## Point defects in crystals that contain tin and their outward shift of the neighbours and defect formation energy

Below you'll find 10 point defects in crystals that contain tin with their outward shift of the neighbours and defect formation energy. These are calculated values. The method was PBEsol, run in GPAW.

```
crystal      crystal structure                                                                          defect  mean outward shift of neighbours (Å)  defect formation energy (eV)
Si3GeSn2                  P3m1                     Si-on-Sn antisite (next to 3 Ge and 1 Si), cell of 24 atoms                                  -0.2                         -0.14
SiGeSnO6                    P1                                       O vacancy (site 5 of 6), cell of 26 atoms                                  -0.2                          3.91
SnTe                      R-3m  Te-on-Sn antisite, +0.75% biaxial strain in the (0001) plane, cell of 32 atoms                                   0.1                          0.62
SnPbSe2                 P4/mmm                                             Se-on-Pb antisite, cell of 32 atoms                                  -0.1                          2.31
Si4SnC5                     Cm                                       C vacancy (site 1 of 5), cell of 29 atoms                                   0.0                          4.46
SiGe2SnO8                   C2                                             Si-on-Ge antisite, cell of 24 atoms                                  -0.1                         -3.36
SnPb3TeSe2S               Pmmm                                              Te-on-S antisite, cell of 32 atoms                                   0.1                          0.70
Si4GeSn2C5                  Cm                               Ge-on-Si antisite (site 1 of 4), cell of 24 atoms                                   0.1                          1.25
Si2GeSn                  P-4m2             Si vacancy, +2% biaxial strain in the (001) plane, cell of 31 atoms                                  -0.2                          1.97
Si5Ge3Sn2                   Cm                                      Si vacancy (site 1 of 5), cell of 29 atoms                                  -0.4                          2.15
```

Knowing the defect formation energy of a crystal here tells you little about its outward shift of the neighbours.

The defects carry no charge. Their energies count atoms as exchanged with the pure elements.